For 9 crystals of space group Amm2 that contain nitrogen, the table gives the mean nearest-neighbour distance and density as calculated with r2SCAN+rVV10 in the unnamed plane-wave code. Unlike the other columns, the mean atomic mass is fixed by the formula alone.

| crystal | mean nearest-neighbour distance (Å) | density (g/cm³) | mean atomic mass (u) |
|---|---|---|---|
| B2PN | 1.579 | 2.202 | 16.7 |
| AlBPN | 1.765 | 2.254 | 20.7 |
| AlB2PN2 | 1.572 | 2.311 | 17.9 |
| AlBN2 | 1.547 | 2.565 | 16.5 |
| B4SbN3 | 1.533 | 2.839 | 25.9 |
| GaB2PN2 | 1.577 | 3.188 | 25.1 |
| GaBPN | 1.787 | 3.321 | 31.4 |
| InBPN | 1.902 | 4.179 | 42.7 |
| Ga2PN | 1.979 | 4.252 | 46.1 |

A larger mean nearest-neighbour distance mostly goes with a higher mean atomic mass. The tendency does not hold for B2PN and B4SbN3: the mean nearest-neighbour distance of B2PN is larger (1.579 Å against 1.533 Å), but its mean atomic mass, 16.7 u, is lower than that of B4SbN3, 25.9 u. No crystal in the table exceeds the mean nearest-neighbour distance of Ga2PN (1.979 Å), and none falls below that of B4SbN3 (1.533 Å).